A table of lattice parameter a and maximum zone-centre phonon frequency without LO shift for crystals of space group I4/mmm that contain chlorine

The table lists the lattice parameter a and maximum zone-centre phonon frequency without LO shift of 12 crystals of space group I4/mmm that contain chlorine, calculated with PET-OMAD-S in UPET.

\begin{tabular}{lrr}
\hline
crystal & a (Å) & max. phonon at Γ, no LO shift (cm⁻¹) \\
\hline
Pb4CCl4 & 5.36 & 339.90 \\
Ca4CCl4 & 5.20 & 421.17 \\
Cd4CCl4 & 4.71 & 457.36 \\
K3BrCl2 & 4.50 & 140.50 \\
Ba3In2Cl2O5 & 4.24 & 686.94 \\
K2Na3Cl5 & 4.20 & 228.50 \\
Au3BrCl2 & 3.98 & 177.50 \\
Ca2ZnCl2O2 & 3.94 & 598.75 \\
Ag3BrCl2 & 3.92 & 179.72 \\
Li3ICl2 & 3.88 & 354.06 \\
Li5BrCl4 & 3.64 & 373.67 \\
Cu3BrCl2 & 3.63 & 204.94 \\
\hline
\end{tabular}

Across the table, the maximum zone-centre phonon frequency without LO shift varies without evident dependence on the lattice parameter a.